The table lists the outward shift of the neighbours and defect formation energy of 10 point defects in crystals that contain antimony, all calculated with PBE+D3(BJ) in VASP.

| crystal | crystal structure | defect | mean outward shift of neighbours (Å) | defect formation energy (eV) |
|---|---|---|---|---|
| AlSbSe3 | P3m1 | Al vacancy, cell of 34 atoms | 0.0 | 1.92 |
| BiSbTe2S | R3m | Sb-on-S antisite, cell of 35 atoms | 0.1 | 1.74 |
| Sb4Te5S | P1 | Sb vacancy (site 2 of 4), cell of 29 atoms | -0.1 | 1.62 |
| BiSbTe3 | Cm | Te vacancy (site 9 of 9), cell of 29 atoms | -0.2 | 1.53 |
| Bi2Sb2Te3Se3 | R3m | Te-on-Bi antisite (next to 3 Se and 3 Te), cell of 30 atoms | 0.0 | 1.24 |
| Sb2S3 | C2/m | S vacancy (2-fold site), cell of 29 atoms | -0.1 | 1.10 |
| Sb6Te8Se | Cm | Se-on-Sb antisite (site 2 of 4), cell of 30 atoms | 0.0 | 1.00 |
| Sb2Se3 | Pnma | Se-on-Sb antisite (5-fold site), cell of 40 atoms | 0.1 | 0.99 |
| BiSbTe2Se | R3m | Sb-on-Bi antisite, +2.4% biaxial strain in the (0001) plane, cell of 35 atoms | 0.0 | 0.31 |
| Sb6Te5Se4 | Cm | Se-on-Te antisite (site 5 of 5), cell of 30 atoms | -0.1 | -0.42 |

No clear connection between the defect formation energy and the outward shift of the neighbours appears among these crystals. The Al vacancy in AlSbSe3 has the highest defect formation energy in the table, 1.92 eV, and the Se-on-Te antisite in Sb6Te5Se4 has the lowest, at -0.42 eV. Among the 6 crystals that contain selenium, the mean defect formation energy is 0.84 eV. The other crystals give a mean of 1.50 eV. The defects are neutral, and their energies refer to atoms exchanged with the pure elements.